### Table: density of states near the Fermi level and maximum atomic spin moment of films with (10-11) faces

We look at 7 films with (10-11) faces. Their density of states near the Fermi level and maximum atomic spin moment were calculated with r2SCAN. The code was the unnamed code.

| crystal | crystal structure | film | DOS within 0.2 eV of the Fermi level (states/eV per atom) | max. spin moment of an atom (μB) |
|---|---|---|---|---|
| Ni(10-11) | R-3m | 10.5 Å | 1.1 | 0.91 |
| Mn2ZnO6(10-11) | P-31m | 11.9 Å | 0.3 | 2.43 |
| AlGaFe3(10-11) | R-3m | 12.5 Å | 0.5 | 2.72 |
| Fe4GeSn3(10-11) | – | 8 Å, Ge at the surface | 0.5 | 2.83 |
| FeSn(10-11) | – | 8 Å, Sn at the surface | 0.5 | 2.91 |
| InFe4Sn3(10-11) | – | 8 Å, In at the surface | 0.5 | 2.92 |
| Fe4Sn3Pb(10-11) | – | 8 Å, Pb at the surface | 0.5 | 2.94 |

Fe4Sn3Pb(10-11) has the largest maximum atomic spin moment, at 2.94 μB. Ni(10-11) has the smallest, at 0.91 μB. Sorting by maximum atomic spin moment gives no clear order in density of states near the Fermi level. The two look unrelated in this set.